## Minimum direct gap, effective electron mass and effective hole mass of crystals that contain cadmium

Calculations with PBE, carried out in SIESTA 5.4.2, yielded the minimum direct gap, effective electron mass and effective hole mass of the 6 crystals that contain cadmium shown in the table. Before the present calculations, all structures had been relaxed using LDA. Unlike the other columns, the mean atomic mass is derived directly from the formula rather than calculated.

| crystal | structure | minimum direct gap (eV) | electron mass (mₑ) | hole mass (mₑ) | mean atomic mass (u) |
|---|---|---|---|---|---|
| ScInCdO4 | R3m | 1.44 | 0.25 | 2.1 | 48 |
| Zn5CdHg2S8 | Pm | 1.35 | 0.15 | 0.4 | 69 |
| ZnCd6S7 | I-4m2 | 1.51 | 0.15 | 0.3 | 69 |
| Zn5CdHg2Se8 | Pm | 0.67 | 0.08 | 0.2 | 92 |
| Zn5CdHg2Te8 | Pm | 0.83 | 0.07 | 0.2 | 116 |
| Zn2CdHg2Te5 | Cm | 0.57 | 0.05 | 0.1 | 128 |

The minimum direct gap ranges from 0.57 eV for Zn2CdHg2Te5 to 1.51 eV for ZnCd6S7. A general tendency is observed for the effective electron mass and the minimum direct gap to rise together. The tendency is not followed by ScInCdO4 and ZnCd6S7. Although the effective electron mass of ScInCdO4 is larger (0.25 mₑ against 0.15 mₑ), its minimum direct gap is smaller than that of ZnCd6S7 (1.44 eV against 1.51 eV). Along the series Zn5CdHg2S8 1.35 eV, Zn5CdHg2Se8 0.67 eV, Zn5CdHg2Te8 0.83 eV, where only one element changes down a group, the minimum direct gap rises at some steps and falls at others.